The following values of the surface energy and mean nearest-neighbour distance refer to 19 films that contain titanium and were obtained from SevenNet-l3i5 calculations performed with SevenNet.

\begin{tabular}{lrrrr}
\hline
crystal & crystal structure & film & surface energy (J/m²) & mean nearest-neighbour distance (Å) \\
\hline
TiSe(010) & Pnma & 3.4 Å & 0.575 & 2.56 \\
TiNbO4(100) & I-4m2 & 5.9 Å & 0.643 & 1.92 \\
TiVO4(100) & P-42\_1m & 6.8 Å & 0.743 & 1.85 \\
TiO2(001) & I4\_1/amd & 4.9 Å & 0.977 & 1.93 \\
TiGa3(100) & I4/mmm & 3.7 Å & 1.200 & 2.74 \\
HfTiSi2Ge2(100) & C2 & 8.8 Å & 1.332 & 2.62 \\
TiAu(110) & Pmma & 3.6 Å & 1.364 & 2.62 \\
Ti2O(10-10) & CdI2 type & 12.9 Å & 1.508 & 2.09 \\
TiAlNi2(110) & Heusler & 6.2 Å & 1.568 & 2.49 \\
Ti3MoN2(100) & Imm2 & 4.1 Å & 1.637 & 2.03 \\
Ti2Co2NiSi4(11-20) & P3m1 & 5.6 Å & 1.661 & 2.31 \\
TiNbSi3Ge(100) & C2 & 8.4 Å & 1.702 & 2.59 \\
TiSi2(001) & Cmcm & 7.2 Å & 1.818 & 2.52 \\
TiC(110) & zinc blende & 5.0 Å & 1.864 & 1.99 \\
Ti2GaSi(010) & Pmc2\_1 & 15.3 Å & 1.894 & 2.55 \\
Ti2N(110) & I4\_1/amd & 7.3 Å & 2.011 & 2.00 \\
HfTiSi2(010) & Pmc2\_1 & 15.4 Å & 2.121 & 2.52 \\
TiVMnFe(110) & P4mm & 8.1 Å & 2.229 & 2.41 \\
TiNbAl2Ru4(11-20) & R-3m & 4.3 Å & 2.338 & 2.50 \\
\hline
\end{tabular}

The mean nearest-neighbour distance does not appear to follow the surface energy in any systematic way for the crystals listed here.